The table below covers 9 crystals of four elements. The density of states near the Fermi level, net spin moment per atom and degree of spin polarisation near the Fermi level in it were calculated with PW91, using SIESTA 5.4.2. We took the structures as relaxed with PBE and then ran the calculations on them. The mean atomic mass isn't something we calculated. It follows directly from the formula.

| crystal | structure | mean atomic mass (u) | DOS within 0.2 eV of the Fermi level (states/eV per atom) | net moment per atom (μB) | degree of spin polarisation (%) |
|---|---|---|---|---|---|
| TiTaPb2O6 | P4/mmm | 73.92 | 0.31 | 0.032 | 15 |
| MnFeSb2O6 | R3 | 45.03 | 0.26 | 0.100 | 100 |
| Co3RuSi3Ge | R3 | 54.34 | 0.57 | 0.119 | 54 |
| Ba2NbRuO6 | P4/mmm | 56.46 | 0.25 | 0.136 | 42 |
| HfTi2PbO6 | R32 | 57.74 | 0.43 | 0.169 | 58 |
| MnFeBi2O6 | P4/mmm | 62.47 | 0.40 | 0.699 | 44 |
| ZnCdFeNi | Pmm2 | 73.08 | 0.60 | 0.763 | 49 |
| MnGaNiSn | F-43m | 75.52 | 0.42 | 0.983 | 16 |
| MnInNiSn | F-43m | 86.79 | 0.43 | 1.002 | 31 |

The net spin moment per atom spans from 0.032 μB for TiTaPb2O6 up to 1.002 μB for MnInNiSn. So mean atomic mass and net spin moment per atom tend to rise together, and a higher mean atomic mass generally means a larger net spin moment per atom. Not every crystal fits, though. TiTaPb2O6 has a mean atomic mass of 73.92 u against 56.46 u for Ba2NbRuO6, but its net spin moment per atom, at 0.032 μB, is smaller than the 0.136 μB of Ba2NbRuO6. Compare TiTaPb2O6 and ZnCdFeNi. Their mean atomic mass is nearly the same, 73.92 u and 73.08 u, but their net spin moment per atom differs clearly, 0.032 μB against 0.763 μB. For the net spin moment per atom, the 3 crystals that contain nickel give a mean of 0.916 μB, and all the others a mean of 0.209 μB.